Fermi velocity and mean nearest-neighbour distance across crystals of space group Cmmm

The Fermi velocity and mean nearest-neighbour distance in this table came from PBEsol calculations run in SIESTA, one for each of the 9 crystals of space group Cmmm.

\begin{tabular}{lrr}
\hline
crystal & mean Fermi velocity (×10⁵ m/s) & mean nearest-neighbour distance (Å) \\
\hline
InAg & 12.2 & 2.892 \\
InCu2Sn & 10.6 & 2.879 \\
TaAl & 5.7 & 2.801 \\
ZrSi & 4.7 & 2.737 \\
TiVSi2 & 3.3 & 2.504 \\
PdPt3 & 3.3 & 2.752 \\
CoAg & 3.0 & 2.617 \\
TiV & 3.0 & 2.670 \\
MnFe2Co & 2.4 & 2.414 \\
\hline
\end{tabular}

Looking down the mean nearest-neighbour distance column, InAg came out on top with 2.892 Å, while MnFe2Co was at the other end with 2.414 Å. When we lined up mean nearest-neighbour distance against Fermi velocity, the crystals with a larger mean nearest-neighbour distance mostly had a higher Fermi velocity too, though not in every case. An exception we marked was TiV. Its mean nearest-neighbour distance of 2.670 Å was larger than the 2.504 Å of TiVSi2, but its Fermi velocity of 3.0 ×10⁵ m/s came out lower than the 3.3 ×10⁵ m/s of TiVSi2.